For 13 films that contain titanium, we calculated the surface energy, electron affinity and minimum direct gap with r2SCAN in the unnamed code, and the results are gathered in the table below.

```
crystal         crystal structure    film  surface energy (J/m²)  electron affinity (eV)  minimum direct gap (eV)
K2TiF6(10-10)               P-3m1  14.8 Å                  0.248                     2.4                      5.4
Li2TiF6(001)             P4_2/mnm   4.5 Å                  0.344                     3.6                      5.4
MgTiO3(0001)                  R-3   4.6 Å                  1.252                     1.2                      3.9
TiSiO4(100)                  Cmmm   6.3 Å                  0.606                     4.5                      3.9
ThTi2O6(010)                 C2/m   5.7 Å                  1.122                     2.9                      3.4
TiZnO3(10-11)                 R-3  16.7 Å                  1.272                     3.7                      3.3
Ti3Pb2O8(110)                C2/m   5.3 Å                  0.696                     2.7                      3.2
TiO2(010)                    Pbca   9.3 Å                  1.126                     5.2                      3.0
Sr2TiSnO6(100)               I4/m   8.5 Å                  1.268                     3.5                      3.0
TiGeO4(010)                  Cmmm   6.4 Å                  0.854                     6.0                      2.2
TiSiC2(11-20)                P3m1   8.0 Å                  2.127                     3.3                      0.9
TiPdSi2(010)               Pmc2_1   4.8 Å                  1.258                     4.5                      0.3
TiNiGe(110)          half-Heusler  11.9 Å                  2.397                     4.0                      0.3
```

Crystals with a higher surface energy mostly have a smaller minimum direct gap, although this is a tendency rather than a strict rule. An exception appears with TiZnO3(10-11) and TiGeO4(010). The minimum direct gap of TiZnO3(10-11) is larger (3.3 eV, against 2.2 eV for TiGeO4(010)), even though TiZnO3(10-11) has the higher surface energy (1.272 J/m², against 0.854 J/m²).

We see the same kind of departure when comparing MgTiO3(0001) with Ti3Pb2O8(110). Here MgTiO3(0001) has the higher surface energy, 1.252 J/m² as opposed to 0.696 J/m², and yet its minimum direct gap (3.9 eV) is larger than that of Ti3Pb2O8(110) (3.2 eV). The surface energy of TiZnO3(10-11) (1.272 J/m²) is close to that of TiPdSi2(010) (1.258 J/m²). Their minimum direct gap, however, is quite different, 3.3 eV for TiZnO3(10-11) and 0.3 eV for TiPdSi2(010). If we separate out the 3 crystals that contain silicon, their minimum direct gap averages 1.7 eV. For the rest, the average is 3.3 eV.